Listed are 11 point defects in crystals that contain vanadium with their outward shift of the neighbours and maximum shift of a host atom, as calculated with MACE-MPA-0 in MACE 0.3.16.

\begin{tabular}{lrrrr}
\hline
crystal & crystal structure & defect & mean outward shift of neighbours (Å) & max. shift of a host atom (Å) \\
\hline
V3Si & Pm-3n & V-on-Si antisite, cell of 32 atoms & 0.005 & 0.011 \\
TiV3O8 & Cm & Ti-on-V antisite (6-fold site), cell of 36 atoms & 0.013 & 0.054 \\
VGe3 & Pm-3n & V vacancy, cell of 31 atoms & 0.056 & 0.061 \\
VNiSi & half-Heusler & V vacancy, cell of 23 atoms & 0.063 & 0.063 \\
TiVZn6 & P4/mmm & Zn vacancy (next to 2 Ti, 2 V and 8 Zn), cell of 31 atoms & -0.016 & 0.063 \\
VIr & P4/mmm & Ir vacancy, +0.75\% biaxial strain in the (001) plane, cell of 31 atoms & -0.054 & 0.089 \\
HfVN2 & P-6m2 & V vacancy, cell of 31 atoms & 0.193 & 0.286 \\
Na3VO4 & I-42m & O vacancy, +2.4\% biaxial strain in the (001) plane, cell of 31 atoms & 0.218 & 0.292 \\
Ca3VAs2C & P-6m2 & V vacancy, cell of 27 atoms & 0.397 & 0.397 \\
Ta3VO10 & Amm2 & O vacancy (site 5 of 6), cell of 27 atoms & 0.458 & 0.500 \\
Hf2TiVO8 & Cm & O vacancy (next to 2 Hf and 1 V), cell of 35 atoms & 0.135 & 0.535 \\
\hline
\end{tabular}

Outward shift of the neighbours and maximum shift of a host atom tend to rise together, a larger outward shift of the neighbours mostly going with a larger maximum shift of a host atom. The tendency does not hold for the Ti-on-V antisite in TiV3O8 and the Ir vacancy in VIr: the outward shift of the neighbours of the Ti-on-V antisite in TiV3O8 is larger (0.013 Å against −0.054 Å), while its maximum shift of a host atom is smaller (0.054 Å against 0.089 Å). A second deviation occurs between the O vacancy in Na3VO4 and the O vacancy in Hf2TiVO8, where the larger outward shift of the neighbours belongs to the O vacancy in Na3VO4 (0.218 Å against 0.135 Å) but the maximum shift of a host atom of the O vacancy in Na3VO4, 0.292 Å, is smaller than that of the O vacancy in Hf2TiVO8, 0.535 Å. The O vacancy in Hf2TiVO8 has the largest maximum shift of a host atom in the table, at 0.535 Å, and the V-on-Si antisite in V3Si the smallest, at 0.011 Å. The mean maximum shift of a host atom is 0.345 Å for the 4 crystals that contain oxygen and 0.139 Å for the remainder.